## Table of net spin moment per atom and band gap for crystals of space group I-4m2 that contain oxygen

The values in the following table are the net spin moment per atom and band gap of 10 crystals of space group I-4m2 that contain oxygen. I obtained them from PBE calculations carried out in the unnamed plane-wave code.

| crystal | net moment per atom (μB) | band gap (eV) |
|---|---|---|
| TiTaO4 | 0.130 | 0.000 |
| NbFeO4 | 0.000 | 0.806 |
| GdYV2O8 | 0.583 | 2.903 |
| VFeO4 | 0.000 | 0.000 |
| ErAgSO | 0.715 | 0.000 |
| GdErV2O8 | 0.833 | 0.000 |
| GdV2BiO8 | 0.583 | 2.855 |
| NbRuO4 | 0.121 | 0.000 |
| TaFeO4 | 0.000 | 1.105 |
| TiVO4 | 0.165 | 0.000 |

Among the crystals that contain gadolinium, 3 in all, the net spin moment per atom averages 0.666 μB. The remaining crystals average 0.162 μB. In this table the net spin moment per atom and the band gap show no clear relation.